Table: change in volume per atom and distance to the site's neighbours of selenium-doped crystals

For 6 selenium-doped crystals, the change in volume per atom and distance to the site's neighbours were calculated with CHGNet 0.3.0+D3(BJ) using the chgnet package. The results are tabulated below.

```
crystal  crystal structure                                                                defect  change in volume (%)  mean distance to neighbours (Å)
SbSBr                 Pnma                                            Se-doped, cell of 24 atoms                 0.890                             2.78
In4AsP3              P-43m                                            Se-doped, cell of 32 atoms                 0.707                             2.75
TiSnS4               P-3m1                                            Se-doped, cell of 24 atoms                 0.345                             2.56
ZrHf2S6              P-3m1                                            Se-doped, cell of 36 atoms                 0.242                             2.67
ScCl3                  R-3  Se-doped, +1.5% biaxial strain in the (0001) plane, cell of 32 atoms                -0.642                             2.58
LiI               wurtzite                                            Se-doped, cell of 36 atoms                -0.899                             2.46
```

Crystals with a larger change in volume per atom mostly had a larger distance to the site's neighbours as well. Se-doped TiSnS4 and Se-doped ZrHf2S6 were one exception. Although Se-doped TiSnS4 had the larger change in volume per atom (0.345 %, against 0.242 % for Se-doped ZrHf2S6), its distance to the site's neighbours of 2.56 Å was smaller than the 2.67 Å of Se-doped ZrHf2S6. The 3 crystals that contain sulfur had a mean change in volume per atom of 0.492 %. The others had a mean of -0.278 %.